Calculated maximum gap near the Fermi level and maximum atomic spin moment of carbon-doped crystals

Here we look at 7 carbon-doped crystals. For each of them the table gives the maximum gap near the Fermi level and maximum atomic spin moment, calculated with PBE0@PBE in GPAW 26.7.0. Before these calculations, the structures had been relaxed with another method, PBEsol.

```
crystal,crystal structure,defect,max. gap near the Fermi level (eV),max. spin moment of an atom (μB)
Ge3Sn3N8,R3,"C-doped, cell of 28 atoms",2.19,0.23
Si3N4,P6_3/m,"C-doped, cell of 28 atoms",2.46,0.23
MgSiN2,Pna2_1,"C-doped, cell of 32 atoms",3.15,0.19
AlB5N6,R3,"C-doped, cell of 48 atoms",4.51,0.19
Si5GeN8,Pm,"C-doped, cell of 28 atoms",3.07,0.22
Si2GeN4,P2_1/m,"C-doped, cell of 28 atoms",2.65,0.23
Ge3N4,I-43d,"C-doped, cell of 28 atoms",2.90,0.24
```

- Among the crystals in the table, C-doped AlB5N6 has the largest maximum gap near the Fermi level (4.51 eV), and C-doped Ge3Sn3N8 has the smallest maximum gap near the Fermi level (2.19 eV).
- Crystals with a larger maximum gap near the Fermi level tend to have a smaller maximum atomic spin moment.
- We should not read too much into this tendency. For C-doped Ge3N4 the maximum gap near the Fermi level is 2.90 eV and for C-doped Ge3Sn3N8 it is 2.19 eV, so C-doped Ge3N4 has the larger maximum gap near the Fermi level. Its maximum atomic spin moment, however, is larger, at 0.24 μB against 0.23 μB.
- The 4 crystals that contain germanium have a mean maximum gap near the Fermi level of 2.70 eV, while the others average 3.37 eV.